Calculated elastic constant C12, elastic constant C33, Poisson's ratio and Debye temperature for crystals of space group I-4

For 11 crystals of space group I-4, we calculated the elastic constant C12, elastic constant C33, Poisson's ratio and Debye temperature with PET-OMat-S+D3(BJ), using UPET 0.3.1. The results are collected in the table that follows.

```
crystal     C12 (GPa)  C33 (GPa)  Poisson's ratio  elastic Debye temperature (K)
LiGeBS4            18       64.0            0.286                         360.04
AlGaCu2Te4         47       74.9            0.317                         226.34
ZnAlInSe4          36       53.4            0.263                         239.22
MgCdGe2P4          55       89.5            0.292                         354.12
YAlGa2N4          127      182.4            0.332                         489.91
AlGa4As5           41      103.7            0.255                         330.44
MgCdPb2P4          46       70.2            0.328                         220.91
In5AsP4            41       87.0            0.293                         275.06
Al4SeC2S           76      161.3            0.252                         600.90
Ga5AsP4            45      121.9            0.244                         397.98
ZnAl2Se4           31       70.7            0.236                         292.30
```

Of all the crystals in the table, YAlGa2N4 has the highest elastic constant C12, at 127 GPa, and LiGeBS4 has the lowest, at 18 GPa. As a rule of thumb, the elastic constant C12 follows the elastic constant C33 here. A crystal whose elastic constant C33 is higher mostly has an elastic constant C12 that is higher. The tendency does not hold everywhere. Compared with AlGaCu2Te4, AlGa4As5 has a higher elastic constant C33 (103.7 GPa against 74.9 GPa) but a lower elastic constant C12 (41 GPa against 47 GPa). It is worth keeping in mind that such calculations cannot tell whether every one of these crystals can be produced. Some of them are known only from theory.